**Calculated basal-plane Drude plasma energy, mean nearest-neighbour distance and c-axis product of resistivity and mean free path of crystals that contain sulfur**

Calculated basal-plane Drude plasma energy, mean nearest-neighbour distance and c-axis product of resistivity and mean free path (method PBE+D3(BJ), code VASP 6.6.1) are tabulated for 20 crystals that contain sulfur. The column for mean atomic mass is derived from the formula alone.

```
crystal	basal-plane Drude plasma energy (eV)	mean nearest-neighbour distance (Å)	mean atomic mass (u)	c-axis product of resistivity and mean free path (×10⁻¹⁶ Ω m²)
Pt2Te2SeS (P3m1)	3.67	2.577	126.07	27.284
Hf2TeSeS2 (P3m1)	2.73	2.613	104.61	348.500
TaWSe2S2 (P3m1)	2.52	2.491	97.81	220.350
Pd2Te2SeS (P3m1)	5.24	2.578	96.51	16.591
Zr2Te2SeS (P3m1)	2.56	2.726	91.45	404.894
TaMoTeS3 (P3m1)	2.67	2.488	83.45	7655.490
NbWSe2S2 (P3m1)	2.55	2.478	83.13	175.180
TaS2 (P6_3/mmc)	3.75	2.467	81.69	74.413
TaS2 (CdI2 type)	5.67	2.466	81.69	33.924
Zr2TeSeS2 (P3m1)	2.67	2.631	75.52	320.430
NbWSeS3 (P3m1)	2.72	2.457	75.32	126.810
ZrMoTeS3 (P3m1)	2.84	2.543	68.49	327.640
VWSeS3 (P3m1)	1.86	2.397	68.32	124.830
NbSnSeS3 (P3m1)	2.85	2.559	64.46	69.370
NbMoSeS3 (P3m1)	2.70	2.453	60.67	143.170
NbS2 (P6_3/mmc)	3.67	2.465	52.34	27.838
NbS2 (CdI2 type)	5.21	2.467	52.34	26.289
CoS (P4/nmm)	4.89	2.166	45.50	62.323
NiS (P4/nmm)	5.74	2.202	45.38	24.952
VS2 (R3m)	2.55	2.337	38.35	99.740
```

Of all entries, the basal-plane Drude plasma energy is highest for NiS, at 5.74 eV, and lowest for VWSeS3, at 1.86 eV. A larger c-axis product of resistivity and mean free path mostly goes with a lower basal-plane Drude plasma energy. The trend does not hold for Hf2TeSeS2 compared with VWSeS3. With a c-axis product of resistivity and mean free path of 348.500 ×10⁻¹⁶ Ω m² against 124.830 ×10⁻¹⁶ Ω m², Hf2TeSeS2 still has the higher basal-plane Drude plasma energy, 2.73 eV against 1.86 eV. ZrMoTeS3 and VS2 also depart from the trend. The c-axis product of resistivity and mean free path of ZrMoTeS3 is larger, 327.640 ×10⁻¹⁶ Ω m² compared with 99.740 ×10⁻¹⁶ Ω m², but its basal-plane Drude plasma energy of 2.84 eV is higher than the 2.55 eV of VS2. Of the entries, 4 contain tungsten. Their mean basal-plane Drude plasma energy is 2.41 eV, compared with 3.71 eV for the remainder.